Here are the volume per atom, minimum optical phonon frequency and Young's modulus I got for 11 crystals that contain phosphorus. All values were calculated in tblite with GFN1-xTB.

| crystal | structure | volume per atom (Å³) | min. optical phonon at Γ (cm⁻¹) | Young's modulus (GPa) |
|---|---|---|---|---|
| Al5AsP4 | R3m | 21.472 | 51.27 | 91.99 |
| Al5GaSbP5 | Cm | 22.084 | 39.31 | 90.04 |
| Al3Ga2As2P3 | Cm | 22.040 | 61.81 | 89.36 |
| Al7As3P4 | Cm | 21.451 | 64.02 | 87.92 |
| AlGa2In2P5 | I-4m2 | 23.539 | 49.64 | 85.89 |
| Al5As3P2 | Cm | 21.497 | 62.32 | 83.78 |
| AlGa2In3P6 | P31m | 23.947 | 54.22 | 82.62 |
| AlGa5As5P | Pm | 23.405 | 45.44 | 74.08 |
| In3AsP2 | Cc | 27.020 | 34.14 | 56.90 |
| In7As3P4 | Cm | 27.159 | 26.64 | 54.39 |
| In4As3P | Cmm2 | 27.671 | 19.46 | 42.31 |

Al7As3P4 had the highest minimum optical phonon frequency in the table (64.02 cm⁻¹), and In4As3P had the lowest minimum optical phonon frequency (19.46 cm⁻¹). There was a general tendency for a larger volume per atom to go with a lower minimum optical phonon frequency. AlGa2In3P6 and Al5GaSbP5 did not fit this. The volume per atom of AlGa2In3P6 was larger (23.947 Å³ against 22.084 Å³), but its minimum optical phonon frequency was higher, 54.22 cm⁻¹ against 39.31 cm⁻¹. Al3Ga2As2P3 and Al5AsP4 broke the trend as well: Al3Ga2As2P3 had the larger volume per atom (22.040 Å³ against 21.472 Å³), yet its minimum optical phonon frequency was higher than that of Al5AsP4 (61.81 cm⁻¹ against 51.27 cm⁻¹). The 8 crystals that contain aluminium had a mean minimum optical phonon frequency of 53.50 cm⁻¹, against 26.75 cm⁻¹ for the rest. Al5GaSbP5 and Al3Ga2As2P3 had nearly the same volume per atom (22.084 Å³ and 22.040 Å³) but clearly different minimum optical phonon frequency: 39.31 cm⁻¹ against 61.81 cm⁻¹.